We calculated the work function and density of states near the Fermi level of 7 films that contain tungsten with LDA. The runs were done in SIESTA. The table shows the results. Relaxation of the structures was done earlier, with PBEsol.

```
crystal        crystal structure                    film  work function (eV)  DOS within 0.2 eV of the Fermi level (states/eV per atom)
W2Mo5(100)                  C2/m                   4.7 Å                 3.9                                                      1.123
Ti2Ta3W5(100)                  –  8 Å, Ti at the surface                 3.2                                                      1.175
NbWO4(010)                  Cmmm                  10.5 Å                 4.9                                                      0.479
TaW3Si8(010)                Cmmm                  11.8 Å                 4.5                                                      0.432
NbWC(11-20)                 P3m1                   6.2 Å                 3.7                                                      0.833
WSiGe(110)                  I4mm                  11.5 Å                 4.5                                                      0.603
WMo(100)                    Cmmm                   6.3 Å                 3.8                                                      1.231
```

The density of states near the Fermi level and the work function tend to move in opposite directions. A higher density of states near the Fermi level mostly goes with a smaller work function. The tendency does not hold for W2Mo5(100) and NbWC(11-20). The density of states near the Fermi level of W2Mo5(100) is higher (1.123 states/eV per atom, against 0.833 states/eV per atom for NbWC(11-20)). Its work function is larger (3.9 eV, against 3.7 eV).